### Crystals of the CdI2 type that contain silicon: density, c-axis product of resistivity and mean free path and lattice parameter c

This table gives 6 crystals of the CdI2 type that contain silicon and their density, c-axis product of resistivity and mean free path and lattice parameter c. All values come from r2SCAN calculations run in the unnamed plane-wave code.

```
crystal  density (g/cm³)  c-axis product of resistivity and mean free path (×10⁻¹⁶ Ω m²)  c (Å)
Ta2Si             12.324                                                           25.17  5.448
Nb2Si              6.682                                                           15.99  5.313
CdSi2              4.689                                                           14.05  4.954
BaSi2              4.191                                                           33.41  5.378
SrSi2              3.385                                                           56.50  5.158
CaSi2              2.486                                                           59.68  4.928
```

The density ranges from 2.486 g/cm³ for CaSi2 to 12.324 g/cm³ for Ta2Si. The density and the c-axis product of resistivity and mean free path tend to move in opposite directions. A higher density usually goes with a smaller c-axis product of resistivity and mean free path. The tendency does not hold for Ta2Si and CdSi2. The density of Ta2Si is higher: 12.324 g/cm³ against 4.689 g/cm³. But its c-axis product of resistivity and mean free path is larger: 25.17 ×10⁻¹⁶ Ω m² against 14.05 ×10⁻¹⁶ Ω m². The series CaSi2 2.486 g/cm³, SrSi2 3.385 g/cm³, BaSi2 4.191 g/cm³ shows a steady rise in the density down the group.